## Calculated densities of states near the Fermi level of crystals of three elements

This table lists the densities of states near the Fermi level of 16 crystals of three elements, calculated with rev-vdW-DF2 in Quantum ESPRESSO 7.5. The crystal structures were relaxed with PBE before these calculations. Unlike the other columns, the mean atomic mass is simply worked out from each formula.

| crystal | mean atomic mass (u) | DOS within 0.2 eV of the Fermi level (states/eV per atom) |
|---|---|---|
| Ti3NbN4 (Pm-3m) | 36.57 | 0.44 |
| Hf3CN2 (Immm) | 95.92 | 0.26 |
| Nb3CN2 (Immm) | 53.12 | 0.43 |
| Ti2CN (P4/mmm) | 30.44 | 0.32 |
| TiVSi4 (Amm2) | 35.19 | 0.52 |
| Pd6Si2Ge (P-6) | 85.26 | 0.22 |
| TaNbC2 (R-3m) | 74.47 | 0.35 |
| NbWC2 (R-3m) | 75.19 | 0.43 |
| Hf3NbN4 (Pm-3m) | 85.55 | 0.40 |
| TiMoSi4 (Amm2) | 42.69 | 0.58 |
| Al3IrW (I4mm) | 91.40 | 0.71 |
| TiWC2 (R-3m) | 63.93 | 0.35 |
| Ga2PN (P3m1) | 46.11 | 0.09 |
| Nb2WC3 (P-3m1) | 67.61 | 0.41 |
| Hf2CN (P4/mmm) | 95.75 | 0.22 |
| Al3RuW (I4mm) | 73.17 | 0.76 |

At 0.76 states/eV per atom, the density of states near the Fermi level of Al3RuW is the highest density of states near the Fermi level here. The lowest density of states near the Fermi level is that of Ga2PN, at 0.09 states/eV per atom. Sorting by density of states near the Fermi level doesn't bring the mean atomic mass into any clear order here. The 5 crystals that contain tungsten have a mean density of states near the Fermi level of 0.53 states/eV per atom, the others one of 0.35 states/eV per atom.